Calculated formation energies of crystals that contain bismuth

The table lists the formation energies of 13 crystals that contain bismuth, calculated with MACE-MPA-0+D3(BJ) in MACE. The mean atomic masses were derived from the formulas alone.

```
crystal      structure  formation energy (eV/atom)  mean atomic mass (u)
Bi2Te2S             Cm                     −0.2360                   141
Na2BiSbO4           C2                     −1.6681                    55
Bi2SBr2O         P-4m2                     −0.8797                   104
Bi2I3Br3            Cm                     −0.9388                   130
Pb4BiSb3O14       R-3m                     −1.1875                    74
BiSbSe3            R3m                     −0.3757                   114
Li2NbBiO6           R3                     −1.9701                    41
BiSbI6              R3                     −0.7733                   137
HfPbBi2O6           R3                     −2.0434                    90
NbSi2BiO8        I-4m2                     −2.4937                    41
BaNaZrBiO6    P4_2/mmc                     −2.3792                    56
Bi2Sb2Te5Se        R3m                     −0.2337                   138
LiZr2BiO6         Pmm2                     −2.7052                    49
```

Where the formation energy was higher, the mean atomic mass was usually higher too. Na2BiSbO4 and HfPbBi2O6 went against this tendency. Na2BiSbO4 had the higher formation energy (−1.6681 eV/atom against −2.0434 eV/atom), yet its mean atomic mass (55 u) was lower than that of HfPbBi2O6 (90 u).

Li2NbBiO6 and BaNaZrBiO6 formed a further exception. Li2NbBiO6 had the higher formation energy (−1.9701 eV/atom against −2.3792 eV/atom), yet its mean atomic mass was lower (41 u against 56 u). The formation energy was highest for Bi2Sb2Te5Se, with −0.2337 eV/atom, and lowest for LiZr2BiO6, with −2.7052 eV/atom.